The 9 crystals that contain niobium in the table below are compared by their mean nearest-neighbour distance, formation energy and density, which were computed with VASP at the PBEsol level. The mean atomic mass is included for comparison, and it is obtained from the chemical formula rather than from the calculations.

| crystal | structure | mean nearest-neighbour distance (Å) | formation energy (eV/atom) | mean atomic mass (u) | density (g/cm³) |
|---|---|---|---|---|---|
| Ca2ScNbO6 | P4/mmm | 2.099 | −3.09 | 31.40 | 4.084 |
| ZrNbO4 | R-3m | 2.145 | −2.97 | 41.35 | 6.561 |
| NbSiO4 | P2 | 1.697 | −2.51 | 30.83 | 2.883 |
| Nb3VN4 | R-3m | 2.143 | −1.19 | 48.21 | 8.005 |
| Zr2Nb2Si3Ge | Pm | 2.627 | −0.49 | 65.64 | 6.477 |
| Nb3Ge | Pm-3n | 2.627 | −0.34 | 87.84 | 8.782 |
| Ta3Nb3AlPt | R3 | 2.630 | −0.31 | 130.45 | 12.783 |
| TiNbAl10 | R-3 | 2.738 | −0.23 | 34.22 | 3.547 |
| Nb3Ga | Pm-3n | 2.634 | −0.21 | 87.11 | 8.633 |

The two ends of the range of mean nearest-neighbour distance are TiNbAl10, with the largest mean nearest-neighbour distance of 2.738 Å, and NbSiO4, with the smallest mean nearest-neighbour distance of 1.697 Å. The mean nearest-neighbour distance and the formation energy appear to be linked, since a larger mean nearest-neighbour distance generally comes with a higher formation energy in this set. An example that breaks the trend is Ca2ScNbO6, whose mean nearest-neighbour distance of 2.099 Å is larger than the 1.697 Å of NbSiO4, but whose formation energy of −3.09 eV/atom is lower than the −2.51 eV/atom of NbSiO4. Although the mean nearest-neighbour distance of ZrNbO4 (2.145 Å) is almost equal to that of Nb3VN4 (2.143 Å), the two crystals differ clearly in formation energy, with −2.97 eV/atom and −1.19 eV/atom.